### Crystals that contain nitrogen: minimum direct gaps

The table below lists the minimum direct gaps of 9 crystals that contain nitrogen, calculated with RPBE in SIESTA. The crystal structures had been relaxed with PBE before these calculations. Note that the mean atomic mass column comes from the chemical formula, not from the calculations.

| crystal | structure | mean atomic mass (u) | minimum direct gap (eV) |
|---|---|---|---|
| Al2In5N7 | R-3m | 51.9 | 0.65 |
| Y3InN4 | R-3m | 54.7 | 1.54 |
| YAl2Ga4InN8 | Cm | 40.5 | 1.99 |
| SiGeN2O | Cm | 28.9 | 3.90 |
| ScAl3Ga2N6 | C2/m | 29.1 | 3.00 |
| GeSnN2 | Ima2 | 54.8 | 1.55 |
| Si3N4 | P6_3/m | 20.0 | 4.35 |
| Sc5InN6 | C2/m | 35.3 | 1.30 |
| Zr3N4 | Fd-3m | 47.1 | 0.80 |

The minimum direct gap ranges from 0.65 eV for Al2In5N7 to 4.35 eV for Si3N4. The minimum direct gap and the mean atomic mass broadly move in opposite directions. Crystals with a larger minimum direct gap mostly have a lower mean atomic mass. An exception is GeSnN2: its minimum direct gap (1.55 eV) is larger than that of Zr3N4 (0.80 eV), yet its mean atomic mass (54.8 u) is higher than that of Zr3N4 (47.1 u). Of the crystals listed, 4 contain indium. Their mean minimum direct gap is 1.37 eV, while the others have a mean of 2.72 eV.